Maximum shift of a host atom, outward shift of the neighbours and defect formation energy of point defects in crystals that contain tungsten

Here you will find 10 point defects in crystals that contain tungsten, each with its maximum shift of a host atom, outward shift of the neighbours and defect formation energy. None of these values are measured. They come from PBE calculations run in VASP.

```
crystal   crystal structure                                                               defect  max. shift of a host atom (Å)  mean outward shift of neighbours (Å)  defect formation energy (eV)
W3Si5Ge                Fmm2           Ge-on-W antisite (next to 3 Ge and 7 Si), cell of 27 atoms                          0.082                                   0.1                           4.4
WSn3S8                 R-3m                           S vacancy (next to 3 Sn), cell of 23 atoms                          0.166                                   0.0                          -0.7
TaNb2WC2               P3m1                  C vacancy (next to 3 Nb and 3 Ta), cell of 23 atoms                          0.037                                   0.0                           2.9
Cr2W2CN                P4mm                    W vacancy (next to 4 C and 1 N), cell of 23 atoms                          0.134                                   0.0                           2.0
Nb2WCN2                P3m1                   N vacancy (next to 3 Nb and 3 W), cell of 23 atoms                          0.019                                   0.0                           4.0
TaNbWP3                P3m1                                  Nb-on-Ta antisite, cell of 24 atoms                          0.004                                   0.0                          -0.2
AgW3                   P2/m                                         Ag vacancy, cell of 23 atoms                          0.214                                  -0.1                           0.9
HfWN2                 P-6m2                                   W-on-Hf antisite, cell of 36 atoms                          0.086                                  -0.1                           2.8
WTeO6                   R-3  W vacancy, +1% biaxial strain in the (0001) plane, cell of 31 atoms                          0.207                                  -0.1                          17.3
WSiC2                P6_3mc                            C vacancy (3-fold site), cell of 31 atoms                          0.362                                  -0.1                           1.8
```

We see no clear connection between the defect formation energy and the maximum shift of a host atom of these crystals.